Memo on mean nearest-neighbour distance and minimum direct gap of single layers

The mean nearest-neighbour distance and minimum direct gap of 11 single layers are tabulated below. I obtained them from calculations with PBEsol, carried out in CP2K 2026.2.

| crystal | mean nearest-neighbour distance (Å) | minimum direct gap (eV) |
|---|---|---|
| Bi3SbSe6 | 2.872 | 1.061 |
| Bi3SbS6 | 2.737 | 1.180 |
| PbP | 2.667 | 0.671 |
| ZrHfSe4 | 2.665 | 0.349 |
| Sn2SeS3 | 2.634 | 1.090 |
| Zr2SeS3 | 2.575 | 0.669 |
| Hf2SnSe3S3 | 2.572 | 1.134 |
| GaInSe2 | 2.567 | 1.538 |
| Hf2SeS3 | 2.548 | 0.818 |
| GeSnSe2S2 | 2.537 | 0.424 |
| Ta2NiO5 | 1.908 | 0.689 |

No crystal in the table exceeds GaInSe2 in minimum direct gap (1.538 eV), and none falls below ZrHfSe4 (0.349 eV). Within this table, the mean nearest-neighbour distance does not follow the minimum direct gap in either direction.